## Density and volume per atom of crystals that contain platinum: calculated values

Calculations were carried out with the unnamed plane-wave code at the PBE level for 10 crystals that contain platinum. The density and volume per atom obtained are listed below. The mean atomic mass was determined from the formula of each crystal, not from the calculations.

```
crystal      structure  mean atomic mass (u)  density (g/cm³)  volume per atom (Å³)
CsGa3Pt2        P6/mmm                122.04             4.00                 50.65
Ti2PtTe2        P6/mmm                109.20             7.61                 23.82
Cu5Pt2           F-43m                101.13             7.88                 21.30
PtSe3       Cu3Au type                108.00             9.40                 19.08
PtMoGe4         P2_1/m                 96.92             9.44                 17.05
Al3Pt2           P-3m1                 94.22             9.59                 16.32
Pt2H5             P4mm                 56.46            10.11                  9.27
Fe4Pt             I4/m                 83.69            10.93                 12.71
Pt2Ge     antifluorite                154.26            15.07                 17.00
PtW5Te            R-3m                177.41            16.42                 17.94
```

The extremes of the density are given by PtW5Te with 16.42 g/cm³ at the upper end and by CsGa3Pt2 with 4.00 g/cm³ at the lower end. Where the volume per atom is larger, the density is mostly lower. Not every pair fits. For PtW5Te the volume per atom is 17.94 Å³ and the density is 16.42 g/cm³. For Al3Pt2 they are 16.32 Å³ and 9.59 g/cm³. The density of PtW5Te is higher, although its volume per atom is larger. For PtW5Te, the volume per atom is larger than for Al3Pt2, yet the density is higher. This follows from the heavier atoms of PtW5Te, with a mean atomic mass of 177.41 u against 94.22 u. Since density equals mean atomic mass divided by volume per atom, the larger volume is more than compensated. The volume per atom of PtMoGe4, 17.05 Å³, is close to that of Pt2Ge, 17.00 Å³. The density, however, is 9.44 g/cm³ for PtMoGe4 and 15.07 g/cm³ for Pt2Ge.